**A computational survey of maximum zone-centre phonon frequency without LO shift and density in crystals that contain tungsten**

Using PET-OMat-S within UPET, we calculated the maximum zone-centre phonon frequency without LO shift and density of 9 crystals that contain tungsten. The results are collected in the table.

| crystal | max. phonon at Γ, no LO shift (cm⁻¹) | density (g/cm³) |
|---|---|---|
| W3SeO12 (P4) | 1030 | 6.498 |
| Ti3WSi2Ge2 (Pm) | 393 | 7.069 |
| V6WN7 (R-3) | 701 | 7.727 |
| Ti2W2Si3Ge (Pm) | 408 | 8.402 |
| ZrWMo2N4 (P-3m1) | 792 | 10.229 |
| NbV2W (Heusler) | 259 | 10.308 |
| AgIrWMo (Pmm2) | 232 | 15.418 |
| Ta3W (Fm-3m) | 174 | 17.093 |
| Re2W5 (C2/m) | 207 | 19.302 |

The maximum zone-centre phonon frequency without LO shift generally runs counter to the density, being lower in crystals whose density is higher. This tendency is not without exceptions. Although ZrWMo2N4 has the higher density (10.229 g/cm³ against 7.069 g/cm³ for Ti3WSi2Ge2), its maximum zone-centre phonon frequency without LO shift of 792 cm⁻¹ is higher than that of Ti3WSi2Ge2, 393 cm⁻¹. Although ZrWMo2N4 and NbV2W have nearly the same density (10.229 g/cm³ and 10.308 g/cm³), their maximum zone-centre phonon frequency without LO shift differs clearly, at 792 cm⁻¹ and 259 cm⁻¹.